### Crystals that contain lithium: effective electron mass, static permittivity and minimum optical phonon frequency

For 15 crystals that contain lithium, we calculated the effective electron mass, static permittivity and minimum optical phonon frequency. The calculations used PBE and were carried out in VASP 6.6.1.

| crystal | structure | electron mass (mₑ) | static relative permittivity | min. optical phonon at Γ (cm⁻¹) |
|---|---|---|---|---|
| LiNbTeO6 | R3 | 0.66 | 29.87 | 159.4 |
| Li6CdO4 | P4_2/nmc | 0.53 | 19.64 | -71.5 |
| Li3AgO3 | P4_2/mnm | 1.13 | 12.90 | 88.8 |
| CsLi6BiO6 | R-3m | 0.44 | 10.05 | 86.8 |
| Li2NbBiO6 | R-3 | 0.75 | 45.16 | 116.2 |
| LiPF6 | R-3 | 0.86 | 5.99 | 65.6 |
| Ca2Li2Mg2O5 | P-3m1 | 0.96 | 13.00 | 123.4 |
| Li4H3ClO3 | P2_1/m | 0.61 | 4.84 | 95.3 |
| LiAsF6 | R-3 | 1.28 | 6.04 | 71.2 |
| LiIO3 | P6_3 | 0.91 | 8.29 | 81.7 |
| Li3P | P6_3/mmc | 0.30 | 11.80 | 130.1 |
| LiBr | NiAs type | 0.36 | 14.24 | 70.1 |
| NaLiTe | P4/nmm | 0.20 | 11.17 | 69.8 |
| Li2Te | antifluorite | 0.36 | 8.64 | 246.6 |
| Li4PH | I4_1/a | 0.35 | 16.05 | 107.5 |

Sorting the crystals by minimum optical phonon frequency does not sort them by static permittivity in any recognisable way. The minimum optical phonon frequency spans a range from -71.5 cm⁻¹ for Li6CdO4 to 246.6 cm⁻¹ for Li2Te. In the table, a negative frequency stands for an imaginary one. An imaginary frequency means the structure is not stable in this form. A calculation does not prove that a crystal can be made. Some of the crystals here exist only on paper.